### Crystals of three elements: calculated density, mean nearest-neighbour distance and band gap

Using tblite with GFN1-xTB, we calculated the density, mean nearest-neighbour distance and band gap of 14 crystals of three elements, and the results are collected in the table. Only the formula is needed for the mean atomic mass, so it is not a result of the calculations.

| crystal | structure | density (g/cm³) | mean atomic mass (u) | mean nearest-neighbour distance (Å) | band gap (eV) |
|---|---|---|---|---|---|
| CuAg3I4 | P-43m | 5.42 | 111.84 | 2.7534 | 2.65 |
| W4Se7S | Pm | 9.83 | 110.02 | 2.4936 | 1.34 |
| CdAg6Cl8 | Fm-3m | 5.14 | 69.55 | 2.6488 | 2.09 |
| Ge4PbC5 | R3m | 6.98 | 55.78 | 2.0039 | 1.80 |
| NbMoS4 | R3m | 5.23 | 52.85 | 2.4468 | 0.00 |
| SiGe2C | R3m | 4.51 | 46.34 | 2.1641 | 0.00 |
| TiNbS4 | Cmmm | 4.00 | 44.84 | 2.3569 | 0.00 |
| AlB6As7 | Fmm2 | 4.10 | 44.02 | 1.9567 | 0.00 |
| Si2GeC | Pm | 3.52 | 35.20 | 2.0551 | 0.00 |
| HfSi4C5 | Imm2 | 4.79 | 35.09 | 1.9413 | 1.20 |
| B2AsN | Pm | 4.63 | 27.64 | 1.6903 | 0.00 |
| NbSi7C8 | P3m1 | 3.45 | 24.10 | 1.9390 | 0.00 |
| B2PN | I-42d | 3.19 | 16.65 | 1.7202 | 2.90 |
| AlB5N6 | P3m1 | 3.38 | 13.76 | 1.5850 | 0.83 |

- At 9.83 g/cm³, the density of W4Se7S is the highest listed. B2PN sits at the other end with 3.19 g/cm³.
- Crystals with a higher density mostly have a higher mean atomic mass as well, though not without exceptions.
- For HfSi4C5 (density 4.79 g/cm³, mean atomic mass 35.09 u) and TiNbS4 (density 4.00 g/cm³, mean atomic mass 44.84 u), the tendency fails: the higher density belongs to HfSi4C5, yet its mean atomic mass is lower.
- Volume per atom explains why TiNbS4 is less dense than HfSi4C5 although its atoms are heavier: 18.63 Å³ against 12.16 Å³. Density is mean atomic mass divided by this volume.
- B2AsN is another exception: its density is higher than that of AlB6As7 (4.63 g/cm³ vs. 4.10 g/cm³), yet its mean atomic mass is lower (27.64 u vs. 44.02 u).
- More room per atom decides the case of AlB6As7 and B2AsN: 17.83 Å³ against 9.91 Å³. With density equal to mean atomic mass over volume per atom, this makes AlB6As7 the less dense crystal despite its heavier atoms.
- Splitting the table, the 3 crystals that contain sulfur average 6.35 g/cm³ in density, while the others average 4.46 g/cm³.